For 9 crystals of space group C2, the bulk modulus, Debye temperature, volume per atom and Poisson's ratio were calculated with MACE-MPA-0, using MACE, and are listed in the table.

```
crystal,bulk modulus (GPa),elastic Debye temperature (K),volume per atom (Å³),Poisson's ratio
Fe6CoNiB8,249.13,767.78,7.8,0.2459
LuSc5Ta2O14,147.86,525.08,12.0,0.2668
Ta3NbGa4O16,182.49,483.69,11.0,0.3157
Ge2CO6,74.13,459.43,11.7,0.2737
ScInGe2O7,134.21,457.76,13.2,0.3341
ZrHf2Si2GeN8,158.95,454.96,12.3,0.3176
Mg2Zn3CdO6,110.84,392.00,13.0,0.3513
V2MnCdO7,90.33,361.40,14.2,0.3613
Al2Ga2In2SbAs5,58.16,262.54,26.5,0.3016
```

Of all entries, Fe6CoNiB8 shows the smallest volume per atom, 7.8 Å³, while Al2Ga2In2SbAs5 shows the largest, 26.5 Å³. On the whole, the Debye temperature and the volume per atom move in opposite directions: a higher Debye temperature mostly goes with a smaller volume per atom. One exception is LuSc5Ta2O14. Its Debye temperature of 525.08 K is higher than the 483.69 K of Ta3NbGa4O16, but its volume per atom, 12.0 Å³, is larger than that of Ta3NbGa4O16, 11.0 Å³.